Calculated values of band gap and energy above the bulk are given below for 11 sheets that contain tin. All were obtained with rev-vdW-DF2 using Quantum ESPRESSO 7.5.

```
crystal,form,band gap (eV),energy above the bulk (J/m²)
V2Sn3O8,2 layers,2.137,0.3
GeSnPCl,2 layers,1.007,0.3
CuSn2O3,single layer,0.000,0.4
MgSnP2S6,2 layers,1.742,0.3
Ge2Sn2TeS3,single layer,0.397,0.5
SnPbTeSe2,single layer,0.000,0.4
ZnSnS2,single layer,1.705,0.3
GeSnS2,4 layers,0.366,0.6
Hf4TiSnS12,single layer,0.464,0.3
ReSnS4,single layer,0.000,0.8
Si4SnPbC4,single layer,0.000,0.5
```

Where the energy above the bulk is higher, the band gap is, as a rule, smaller. An exception is formed by GeSnS2 and CuSn2O3: the energy above the bulk of GeSnS2 (0.6 J/m²) is higher than that of CuSn2O3 (0.4 J/m²), yet its band gap (0.366 eV) is larger than that of CuSn2O3 (0.000 eV). For Ge2Sn2TeS3 relative to SnPbTeSe2, too, the tendency is not observed. With 0.5 J/m² against 0.4 J/m², the energy above the bulk of Ge2Sn2TeS3 is higher, whereas its band gap of 0.397 eV is larger than the value of 0.000 eV found for SnPbTeSe2.